Below are band gaps of 15 crystals that contain tin. They come from HSE06 calculations run in VASP. The crystal structures were relaxed beforehand with PBEsol. The mean atomic mass comes directly from the formula, not from the calculations.

\begin{tabular}{lrr}
\hline
crystal & band gap (eV) & mean atomic mass (u) \\
\hline
Si2GeSnO8 (I-4m2) & 3.482 & 31.3 \\
Li2SnN2 (P-3m1) & 3.191 & 32.1 \\
Na2MoSnO6 (R-3) & 3.673 & 35.7 \\
ZrSiGeSnO8 (Imm2) & 3.799 & 36.6 \\
TiGe2SnO8 (Cmmm) & 3.548 & 36.7 \\
TiSnO3 (cubic perovskite) & 1.990 & 42.9 \\
ZrSnO4 (Cmmm) & 3.849 & 45.7 \\
BaSr3Sn2O8 (Cm) & 4.486 & 54.7 \\
Cu2ZnSnS4 (I-4) & 1.317 & 54.9 \\
Ba2SrSn3O9 (Cmmm) & 2.666 & 57.5 \\
Rb2SnBr4Cl2 (I4/mmm) & 2.490 & 75.6 \\
Cu4Hg2GeSnSe8 (Amm2) & 0.386 & 92.4 \\
SiSn4 (R-3m) & 0.000 & 100.6 \\
ZnSnSb2 (I-42d) & 0.586 & 106.9 \\
Sn2TeSe (P4/mmm) & 0.000 & 111.0 \\
\hline
\end{tabular}

As a tendency, a higher mean atomic mass goes with a smaller band gap. BaSr3Sn2O8 and Li2SnN2 go against the tendency. The mean atomic mass is higher for BaSr3Sn2O8, at 54.7 u against 32.1 u. Its band gap is still larger, at 4.486 eV against 3.191 eV. ZrSnO4 likewise runs against the tendency when compared with Si2GeSnO8. The mean atomic mass of ZrSnO4 is 45.7 u, which is higher than the 31.3 u of Si2GeSnO8. Its band gap, however, is 3.849 eV and thus larger than 3.482 eV. Consider BaSr3Sn2O8 and Cu2ZnSnS4. Their mean atomic mass is almost equal, at 54.7 u and 54.9 u. Their band gap is not, at 4.486 eV and 1.317 eV.